The table below lists the mean nearest-neighbour distance, density of states near the Fermi level and maximum atomic spin moment of 6 crystals that contain vanadium, as calculated with OFR2 in VASP. No calculation is needed for the mean atomic mass, since it follows from the formula alone.

```
crystal   structure  mean atomic mass (u)  mean nearest-neighbour distance (Å)  DOS within 0.2 eV of the Fermi level (states/eV per atom)  max. spin moment of an atom (μB)
VAu3     Cu3Au type                 160.5                                2.870                                                      0.842                              2.55
VPt       CsCl type                 123.0                                2.680                                                      1.555                              1.84
VRh       CsCl type                  76.9                                2.612                                                      1.272                              1.41
V3Cu          Pm-3n                  54.1                                2.401                                                      1.352                              0.32
Ti3VN4        Pm-3m                  31.3                                2.100                                                      0.556                              1.20
MgVN2      P6_3/mmc                  25.8                                2.064                                                      0.238                              0.79
```

Of the crystals in the table, VAu3 has the largest mean nearest-neighbour distance, at 2.870 Å, and MgVN2 the smallest mean nearest-neighbour distance, at 2.064 Å. Whether the table is sorted by mean atomic mass or by mean nearest-neighbour distance, the crystals appear in the same sequence.